The following table contains calculated mean nearest-neighbour distance and surface energy for 10 films with (11-20) faces. All calculations used PET-MAD-S 1.6 and were run in UPET.

```
crystal           crystal structure    film  mean nearest-neighbour distance (Å)  surface energy (J/m²)
CdS(11-20)                 wurtzite   6.2 Å                                 2.48                   0.46
K2PtC2(11-20)                 P-3m1  10.4 Å                                 2.03                   0.42
SiPbC2(11-20)                   R3m   8.5 Å                                 1.95                   1.11
LaAlSi2(11-20)                P-3m1   8.3 Å                                 2.61                   1.00
Ca2ClF3(11-20)                  R3m   7.8 Å                                 2.29                   0.60
In2SbP(11-20)                   R3m   6.6 Å                                 2.61                   0.54
PtRh(11-20)                    R-3m   5.4 Å                                 2.63                   2.45
Al2CS(11-20)                   R-3m   4.8 Å                                 2.04                   1.82
GePb4C3(11-20)                 P3m1   5.9 Å                                 2.04                  -0.36
MgZnHgTe3(11-20)               P3m1   9.0 Å                                 2.69                   0.28
```

Across the table, the mean nearest-neighbour distance is largest for MgZnHgTe3(11-20) (2.69 Å) and smallest for SiPbC2(11-20) (1.95 Å). The mean nearest-neighbour distance and the surface energy do not appear to be correlated in any obvious way for these crystals. Although the mean nearest-neighbour distance is nearly identical for LaAlSi2(11-20) (2.61 Å) and PtRh(11-20) (2.63 Å), their surface energies differ markedly, at 1.00 J/m² and 2.45 J/m².